Crystals that contain magnesium: elastic constant C11 and elastic constant C33

For 21 crystals that contain magnesium, the table gives the elastic constant C11 and elastic constant C33 as calculated with MACE-MPA-0 in MACE 0.3.16.

| crystal | structure | C11 (GPa) | C33 (GPa) |
|---|---|---|---|
| Mg2HfSiO6 | R3 | 319.21 | 236.1 |
| Mg4SiGeO8 | P3m1 | 153.41 | 312.0 |
| NaMg14Ta | P-6m2 | 62.13 | 78.0 |
| MgHgC2O6 | R-3 | 173.45 | 121.2 |
| CaMg4Ta | P-6m2 | 75.32 | 49.9 |
| BaMg4 | I4/mmm | 24.52 | 31.3 |
| MgCd2GeO4 | P3m1 | 99.39 | 110.1 |
| Mg6CuS7 | R-3m | 90.77 | 132.1 |
| Mg10CdPb | P-62m | 55.20 | 63.4 |
| Mg6ZnS7 | I-4m2 | 93.75 | 73.8 |
| Mg4TeSe2S | P3m1 | 69.19 | 69.1 |
| MgTiGeSnO6 | R3 | 221.50 | 158.1 |
| MgTiNi2Bi2 | R3m | 128.61 | 121.5 |
| CaMgS2 | R-3m | 118.55 | 125.7 |
| MgZnO2 | R3m | 205.45 | 202.7 |
| La2MgSiO6 | R-3 | 283.34 | 328.1 |
| MgAlInO4 | R3m | 236.14 | 257.4 |
| MgZr2N3Cl | P4/mmm | 317.12 | 398.9 |
| Mg4GeSnO8 | P3m1 | 140.92 | 285.8 |
| MgMnSe2 | R3m | 70.77 | 66.9 |
| LuMgNO | P4/mmm | 352.65 | 404.0 |

On the whole, the crystals with the higher elastic constant C33 also have the higher elastic constant C11. The tendency fails for Mg4GeSnO8 against MgTiGeSnO6: the elastic constant C33 of Mg4GeSnO8 is higher (285.8 GPa versus 158.1 GPa), and still its elastic constant C11 is lower (140.92 GPa versus 221.50 GPa).

Another exception appears when we compare Mg4SiGeO8 with Mg2HfSiO6. Although Mg4SiGeO8 shows the higher elastic constant C33 (312.0 GPa against 236.1 GPa for Mg2HfSiO6), its elastic constant C11 is lower, with 153.41 GPa against 319.21 GPa. The elastic constant C33 is highest for LuMgNO and lowest for BaMg4: 404.0 GPa against 31.3 GPa.